### Calculated lattice parameter a, elastic constant C12 and elastic constant C13 for crystals of space group P312 that contain oxygen

For 7 crystals of space group P312 that contain oxygen, lattice parameter a, elastic constant C12 and elastic constant C13 were computed at the PET-MAD-S 1.6 level with UPET, as listed below.

<table>
<tr><th>crystal</th><th>a (Å)</th><th>C12 (GPa)</th><th>C13 (GPa)</th></tr>
<tr><td>LiNiIO6</td><td>4.9107</td><td>85.7</td><td>13</td></tr>
<tr><td>BaMoGeO6</td><td>5.1399</td><td>113.7</td><td>57</td></tr>
<tr><td>MoGePbO6</td><td>5.1192</td><td>124.3</td><td>58</td></tr>
<tr><td>CaMoGeO6</td><td>5.0574</td><td>132.2</td><td>61</td></tr>
<tr><td>CaTiMoO6</td><td>5.1191</td><td>128.5</td><td>63</td></tr>
<tr><td>HfCdMoO6</td><td>5.2973</td><td>156.1</td><td>73</td></tr>
<tr><td>CdMoSiO6</td><td>4.9228</td><td>170.6</td><td>80</td></tr>
</table>

No clear relation between lattice parameter a and elastic constant C13 appears in this table. With lattice parameters a of 4.9107 Å and 4.9228 Å, LiNiIO6 and CdMoSiO6 are almost equal in lattice parameter a, while their elastic constants C13 of 13 GPa and 80 GPa differ clearly.